### Point defects in crystals that contain germanium: maximum shift of a host atom, defect formation energy and density of states near the Fermi level from calculation

This table reports the maximum shift of a host atom, defect formation energy and density of states near the Fermi level of 8 point defects in crystals that contain germanium, calculated with r2SCAN using the unnamed code.

\begin{tabular}{lrrrrr}
\hline
crystal & crystal structure & defect & max. shift of a host atom (Å) & defect formation energy (eV) & DOS within 0.4 eV of the Fermi level (states/eV per atom) \\
\hline
LaPd2Ge2 & I4/mmm & Pd vacancy, cell of 24 atoms & 0.068 & 1.454 & 0.541 \\
SiGe2C & P3m1 & Ge-on-Si antisite (next to 4 C), cell of 32 atoms & 0.114 & 0.518 & 0.116 \\
Ta2SiGe & Pmm2 & Ta-on-Ge antisite, cell of 32 atoms & 0.245 & 0.394 & 0.402 \\
SiGeSn2 & P3m1 & Sn-on-Ge antisite (next to 1 Si and 3 Sn), cell of 32 atoms & 0.161 & 0.289 & 0.110 \\
Ge7Pb & Pmm2 & Li interstitial, cell of 33 atoms & 0.095 & 0.050 & 0.130 \\
Ge4Sn & C2/m & Sn-on-Ge antisite (site 2 of 4), cell of 30 atoms & 0.135 & -0.058 & 0.032 \\
Si4GeC2 & R3m & Si vacancy (site 1 of 8), cell of 41 atoms & 0.427 & -0.370 & 0.153 \\
Si4GeC & P3m1 & O interstitial, cell of 25 atoms & 0.431 & -3.031 & 0.072 \\
\hline
\end{tabular}

Among these crystals, the Pd vacancy in LaPd2Ge2 has the highest defect formation energy, 1.454 eV, and the O interstitial in Si4GeC the lowest defect formation energy, −3.031 eV. In most cases, a higher defect formation energy goes together with a smaller maximum shift of a host atom. One deviation concerns the Ta-on-Ge antisite in Ta2SiGe and the Li interstitial in Ge7Pb, where the defect formation energy is higher for the Ta-on-Ge antisite in Ta2SiGe (0.394 eV, compared with 0.050 eV for the Li interstitial in Ge7Pb) but the maximum shift of a host atom of the Ta-on-Ge antisite in Ta2SiGe (0.245 Å) is larger than that of the Li interstitial in Ge7Pb (0.095 Å).